**Minimum direct gap, ionisation energy and electron affinity for films with (11-20) faces**

Listed below are 13 films with (11-20) faces with their minimum direct gap, ionisation energy and electron affinity, all calculated with revTPSS in VASP 6.6.1. Geometries come from an earlier relaxation with r2SCAN.

```
crystal             crystal structure    film  minimum direct gap (eV)  ionisation energy (eV)  electron affinity (eV)
AlGa2In2Sb5(11-20)                R3m   4.5 Å                     1.39                     4.9                     3.7
Mg4Se3S(11-20)                  P-6m2  11.1 Å                     2.55                     5.4                     2.9
MgSe(11-20)                  wurtzite  10.6 Å                     3.16                     6.3                     3.1
AlInSbP(11-20)                    R3m   6.4 Å                     0.56                     5.1                     4.7
Al5SbAs3P(11-20)                  R3m   6.1 Å                     0.19                     5.2                     5.0
AlP(11-20)                   wurtzite   7.7 Å                     1.98                     5.9                     3.9
B3SbAs2(11-20)                   P3m1   7.0 Å                     0.71                     5.0                     4.7
LiBC(11-20)                  P6_3/mmc   6.9 Å                     1.16                     4.4                     3.3
InSb(11-20)                  wurtzite   9.2 Å                     1.16                     4.8                     3.7
AlGa4Sb2As3(11-20)                R3m   8.3 Å                     1.22                     4.9                     4.0
Al3In2P5(11-20)                   R3m   8.0 Å                     1.66                     5.5                     4.1
AgHF2(11-20)                     R-3m   3.7 Å                     2.69                     6.3                     3.6
Al4SbAsP2(11-20)                  R3m   8.1 Å                     1.28                     5.2                     4.2
```

Mean ionisation energy: 5.0 eV for the 7 crystals that contain antimony, 5.6 eV for the others. Crystals with a larger minimum direct gap mostly have a higher ionisation energy as well, though not without exceptions. Consider AlGa2In2Sb5(11-20) and Al5SbAs3P(11-20). Although the minimum direct gap of AlGa2In2Sb5(11-20) is larger (1.39 eV against 0.19 eV), its ionisation energy is lower: 4.9 eV against 5.2 eV.